# Maximum atomic spin moment, ionisation energy and electron affinity of sheets that contain chromium

Listed below are 6 sheets that contain chromium. Their maximum atomic spin moment, ionisation energy and electron affinity were calculated in CP2K 2026.2 with LDA. Structures were relaxed beforehand with rev-vdW-DF2.

| crystal | form | max. spin moment of an atom (μB) | ionisation energy (eV) | electron affinity (eV) |
|---|---|---|---|---|
| CrSiTe3 | 2 layers | 3.499 | 5.30 | 4.75 |
| CrAgP2Se6 | 2 layers | 3.232 | 5.34 | 4.72 |
| CrPS4 | single layer | 3.116 | 5.63 | 5.05 |
| CrSBr | 2 layers | 3.206 | 5.90 | 5.75 |
| CrBr3 | single layer | 3.228 | 6.42 | 5.06 |
| CrCl3 | single layer | 3.121 | 6.67 | 5.08 |

Ionisation energy and electron affinity tend to rise together in this table. Against the trend, CrAgP2Se6 has a higher ionisation energy than CrSiTe3, 5.34 eV against 5.30 eV, while its electron affinity of 4.72 eV is smaller than the 4.75 eV of CrSiTe3. Electron affinity is largest for CrSBr (5.75 eV) and smallest for CrAgP2Se6 (4.72 eV).